Crystals of space group R3 and their calculated minimum direct gap, mean nearest-neighbour distance and effective hole mass

For 7 crystals of space group R3, the minimum direct gap, mean nearest-neighbour distance and effective hole mass given here were obtained from GFN1-xTB calculations carried out with tblite.

| crystal | minimum direct gap (eV) | mean nearest-neighbour distance (Å) | hole mass (mₑ) |
|---|---|---|---|
| Si6Ge7Sn | 1.0 | 2.4661 | 0.18 |
| Cu5AuCl6 | 1.0 | 2.3995 | 2.50 |
| AlB5N6 | 5.2 | 1.6031 | 1.04 |
| Si5SnC6 | 3.0 | 1.9315 | 1.04 |
| B6PN5 | 6.4 | 1.6170 | 1.33 |
| Ag5AuCl6 | 2.1 | 2.6152 | 1.96 |
| TiSi5C6 | 1.1 | 1.9322 | 3.50 |

In general, a larger minimum direct gap goes along with a smaller mean nearest-neighbour distance in this set. This is not without exceptions. Ag5AuCl6, whose minimum direct gap of 2.1 eV is larger than that of Cu5AuCl6 (1.0 eV), has a mean nearest-neighbour distance of 2.6152 Å, which is larger than the 2.3995 Å of Cu5AuCl6. For the 3 crystals that contain silicon, the mean minimum direct gap comes to 1.7 eV, and for the others to 3.7 eV.